Quantum ESPRESSO was used with PBEsol to calculate the volume per atom, maximum atomic spin moment, density and density of states near the Fermi level of 11 crystals of space group Fm-3m. The table gives the results.

| crystal | volume per atom (Å³) | max. spin moment of an atom (μB) | density (g/cm³) | DOS within 0.2 eV of the Fermi level (states/eV per atom) |
|---|---|---|---|---|
| K2MnAuF6 | 15.76 | 3.33 | 4.68 | 0.1 |
| CaFe2GeO6 | 10.25 | 2.46 | 5.19 | 0.2 |
| La2MnAlSe6 | 22.90 | 3.29 | 6.04 | 0.3 |
| Ba2ScRuO6 | 13.27 | 1.34 | 6.47 | 0.3 |
| Ba2TaRuO6 | 13.03 | 0.58 | 8.31 | 0.3 |
| Sr2FeCuO6 | 11.03 | 2.31 | 5.88 | 0.4 |
| Ba2VSbO6 | 13.19 | 1.47 | 6.84 | 0.6 |
| Sr2CrFeSe6 | 22.86 | 2.79 | 5.50 | 0.9 |
| Fe3Pd | 12.42 | 2.89 | 9.16 | 0.9 |
| Ru3Si | 13.21 | 0.91 | 10.41 | 1.3 |
| Ni3Pd | 11.65 | 0.69 | 10.06 | 1.6 |

In most pairs of crystals, the one with the higher density has the smaller maximum atomic spin moment. La2MnAlSe6 and CaFe2GeO6 break the tendency. With 6.04 g/cm³, the density of La2MnAlSe6 is higher than the 5.19 g/cm³ of CaFe2GeO6. Its maximum atomic spin moment, 3.29 μB, is larger than the 2.46 μB of CaFe2GeO6. The tendency fails for Fe3Pd and Ba2ScRuO6 too. With 9.16 g/cm³ against 6.47 g/cm³, Fe3Pd has the higher density. Its maximum atomic spin moment, 2.89 μB, is larger than the 1.34 μB found for Ba2ScRuO6. Of the crystals listed, 3 contain ruthenium. Their maximum atomic spin moment averages 0.94 μB, against 2.40 μB for the others. In maximum atomic spin moment, K2MnAuF6 leads the table with 3.33 μB. Ba2TaRuO6 comes last with 0.58 μB.